Each of the 10 films with (11-20) faces below appears with its electron affinity, ionisation energy and minimum direct gap, computed with rSCAN in VASP. Geometries come from an earlier relaxation with PBEsol.

\begin{tabular}{lrrrrr}
\hline
crystal & crystal structure & film & electron affinity (eV) & ionisation energy (eV) & minimum direct gap (eV) \\
\hline
ZnHgSeS(11-20) & P3m1 & 8.1 Å & 4.4 & 6.09 & 1.66 \\
HgS(11-20) & wurtzite & 4.2 Å & 4.1 & 5.89 & 1.76 \\
Al2AsP(11-20) & R3m & 11.8 Å & 4.5 & 5.83 & 1.78 \\
Mg4TeS3(11-20) & P3m1 & 10.4 Å & 3.0 & 5.81 & 2.86 \\
GaInN2(11-20) & – & 8 Å, In at the surface & 4.6 & 5.64 & 1.03 \\
Al2PN(11-20) & R3m & 8.6 Å & 4.2 & 5.22 & 1.33 \\
Ge2SnSe3(11-20) & P3m1 & 8.0 Å & 4.1 & 4.95 & 0.96 \\
Ge2SnTe2Se(11-20) & P3m1 & 8.4 Å & 4.1 & 4.84 & 0.84 \\
BiSb(11-20) & R3m & 11.1 Å & 4.3 & 4.52 & 0.27 \\
Sc3C2F(11-20) & P-3m1 & 9.9 Å & 2.8 & 3.46 & 0.74 \\
\hline
\end{tabular}

At 2.86 eV, the minimum direct gap of Mg4TeS3(11-20) is the largest in the table, while BiSb(11-20) has the smallest, 0.27 eV. There is a tendency for the minimum direct gap to be larger where the ionisation energy is higher. Compared with Mg4TeS3(11-20), ZnHgSeS(11-20) has the higher ionisation energy (6.09 eV against 5.81 eV), but its minimum direct gap, 1.66 eV, is smaller than the 2.86 eV of Mg4TeS3(11-20). HgS(11-20) and Mg4TeS3(11-20) have nearly the same ionisation energy (5.89 eV and 5.81 eV) but clearly different values of minimum direct gap (1.76 eV and 2.86 eV).